Comparing density of states near the Fermi level and Fermi velocity across crystals of the WC type

The table gives calculated density of states near the Fermi level and Fermi velocity for 10 crystals of the WC type. The calculations were done in FLEUR at the PBE level. All crystal structures come from an earlier relaxation with PBEsol. The mean atomic mass in the table is not a calculated result, since it follows directly from the formula.

```
crystal,mean atomic mass (u),DOS within 0.2 eV of the Fermi level (states/eV per atom),mean Fermi velocity (×10⁵ m/s)
AlCu,45,0.25,8.3
LiPd,57,0.32,7.5
AgPt,151,0.39,8.8
AgIr,150,1.14,3.3
CuIr,128,1.17,3.0
TiAl,37,1.24,2.9
MnCo,57,1.29,3.2
AuIr,195,1.49,3.0
FeCo,57,1.72,2.5
LaY,114,1.83,2.7
```

- LaY comes out with the highest density of states near the Fermi level in the table, 1.83 states/eV per atom, while AlCu has the lowest, 0.25 states/eV per atom.
- In general, the Fermi velocity goes down as the density of states near the Fermi level goes up, although not in every case.
- This does not hold for MnCo and CuIr, though: the density of states near the Fermi level of MnCo is higher (1.29 states/eV per atom compared with 1.17 states/eV per atom), yet its Fermi velocity is higher than that of CuIr (3.2 ×10⁵ m/s compared with 3.0 ×10⁵ m/s).
- In CuIr 1.17 states/eV per atom, AgIr 1.14 states/eV per atom, AuIr 1.49 states/eV per atom, only one element is replaced, each time by the one below it in the same group, yet the density of states near the Fermi level shows no steady trend.